Calculated mean nearest-neighbour distance, elastic constant C12 and minimum optical phonon frequency of crystals that contain palladium

Listed here are 8 crystals that contain palladium with their mean nearest-neighbour distance, elastic constant C12 and minimum optical phonon frequency. The values were calculated with MACE-MPA-0, using MACE.

```
crystal            mean nearest-neighbour distance (Å)  C12 (GPa)  min. optical phonon at Γ (cm⁻¹)
CuPd3 (I4/mmm)                                  2.7360     137.38                           118.60
FePd6Pt (P4/mmm)                                2.7344     153.81                            95.21
Ni3Pd (R-3m)                                    2.5050     148.66                            86.31
Ta8Pd (I4/mmm)                                  2.8544     187.56                            71.91
Al2Pd9Ge (P4/mmm)                               2.7647     129.35                            61.10
PdS (NiAs type)                                 2.5596     124.45                            60.38
SrZrPd4Si4 (P4mm)                               2.5503      73.70                            44.75
Au2PdSn3 (P-3m1)                                2.8034      76.14                            28.39
```

- There is a general tendency for the elastic constant C12 to be higher in crystals with a higher minimum optical phonon frequency.
- The tendency does not hold for CuPd3 and Ta8Pd. With a minimum optical phonon frequency of 118.60 cm⁻¹, CuPd3 exceeds Ta8Pd (71.91 cm⁻¹), while its elastic constant C12 of 137.38 GPa is lower than the 187.56 GPa of Ta8Pd.
- The elastic constant C12 ranges from 73.70 GPa for SrZrPd4Si4 to 187.56 GPa for Ta8Pd.